Listed below are the calculated formation energy and density of states near the Fermi level of 7 crystals of space group P2/m that contain tellurium. The calculations were done with rVV10 in VASP 6.6.1. Unlike the other columns, the mean atomic mass does not come from the calculations but simply from the formula.

```
crystal     mean atomic mass (u)  formation energy (eV/atom)  DOS within 0.2 eV of the Fermi level (states/eV per atom)
TiVTe4                    101.53                       -0.44                                                      0.590
HfMoTe2Se2                114.60                       -0.57                                                      0.602
ZrMoTe4                   116.26                       -0.38                                                      0.750
HfSnTe2Se2                118.39                       -0.58                                                      0.432
VPtTe4                    126.07                       -0.25                                                      0.623
HfPtTe2Se2                131.12                       -0.62                                                      0.260
HfPtTe4                   147.33                       -0.45                                                      0.404
```

The highest formation energy in the table belongs to VPtTe4, with -0.25 eV/atom, and the lowest formation energy to HfPtTe2Se2, with -0.62 eV/atom. In most cases, a higher formation energy goes together with a higher density of states near the Fermi level. A comparison of TiVTe4 with HfMoTe2Se2 runs against this tendency: TiVTe4 has a higher formation energy (-0.44 eV/atom against -0.57 eV/atom), and yet its density of states near the Fermi level, 0.590 states/eV per atom, is lower than the 0.602 states/eV per atom of HfMoTe2Se2. The mean formation energy is -0.59 eV/atom for the 3 crystals that contain selenium and -0.38 eV/atom for all other entries.